### Calculated electron affinity, surface energy, ionisation energy and minimum direct gap of films with (11-20) faces

Calculated values of the electron affinity, surface energy, ionisation energy and minimum direct gap for 9 films with (11-20) faces are summarized below. The calculations used r2SCAN as implemented in the unnamed code.

```
crystal	crystal structure	film	electron affinity (eV)	surface energy (J/m²)	ionisation energy (eV)	minimum direct gap (eV)
Li2SnN2(11-20)	P-3m1	6.5 Å	3.4	1.5	4.526	1.23
Li2NbBiO6(11-20)	R-3	5.3 Å	5.4	1.0	7.053	1.74
Zn2Cd3Te3S2(11-20)	R3m	6.4 Å	3.6	0.3	5.707	2.06
Ga2In3As5(11-20)	R3m	4.2 Å	3.6	0.5	5.412	2.07
ScInSe2(11-20)	R3m	3.8 Å	3.6	0.4	5.673	2.11
Al2GaAs2P(11-20)	P3m1	4.0 Å	3.6	0.7	5.891	2.43
MgCdSeS(11-20)	P3m1	12.5 Å	3.8	0.5	6.489	2.64
Be3CdSeS3(11-20)	R3m	3.6 Å	3.1	0.2	6.712	3.66
Li2ClF(11-20)	P3m1	14.2 Å	1.5	-0.1	7.679	6.19
```

A larger minimum direct gap is mostly accompanied by a lower surface energy in this set, though not in every case. An example that departs from the trend is Al2GaAs2P(11-20). Its minimum direct gap of 2.43 eV lies above the 2.06 eV of Zn2Cd3Te3S2(11-20), yet its surface energy is higher: 0.7 J/m² against 0.3 J/m². Of all entries, Li2ClF(11-20) shows the largest minimum direct gap and Li2SnN2(11-20) the smallest, at 6.19 eV and 1.23 eV respectively.